The table below lists 13 sheets that contain tellurium with their mean nearest-neighbour distance, band gap and energy above the bulk, all calculated with r2SCAN+D3(BJ) in VASP.

| crystal | form | mean nearest-neighbour distance (Å) | band gap (eV) | energy above the bulk (J/m²) |
|---|---|---|---|---|
| GeSnBi4Te8 | 2 layers | 3.0187 | 0.0 | 0.4 |
| Ti2PTe2 | 3 layers | 2.5920 | 0.0 | 0.4 |
| InSbTe3 | single layer | 2.9611 | 0.0 | 0.3 |
| In2Te3 | 3 layers | 2.9276 | 0.0 | 0.4 |
| VTe2 | 2 layers | 2.7134 | 0.0 | 0.4 |
| HfTiTe2Se2 | 2 layers | 2.6548 | 0.0 | 0.4 |
| Sb2TeSeS | 3 layers | 2.8215 | 0.5 | 0.4 |
| CrGeTe3 | 2 layers | 2.5840 | 0.6 | 0.3 |
| InSiTe3 | 2 layers | 2.5682 | 0.9 | 0.3 |
| Sb4Te2Se3S | single layer | 2.8392 | 1.0 | 0.3 |
| BiTeI | 3 layers | 3.1173 | 1.0 | 0.3 |
| ScSb3Te2Se4 | single layer | 2.7837 | 1.1 | 0.4 |
| Ga4TeSe3 | 2 layers | 2.4674 | 1.7 | 0.2 |

For this set of crystals, knowing the mean nearest-neighbour distance tells us little about the band gap. For the mean nearest-neighbour distance, the range runs from 2.4674 Å for Ga4TeSe3 up to 3.1173 Å for BiTeI. Ti2PTe2 and InSiTe3 have nearly the same mean nearest-neighbour distance (2.5920 Å and 2.5682 Å), but clearly different band gaps: 0.0 eV for Ti2PTe2 and 0.9 eV for InSiTe3.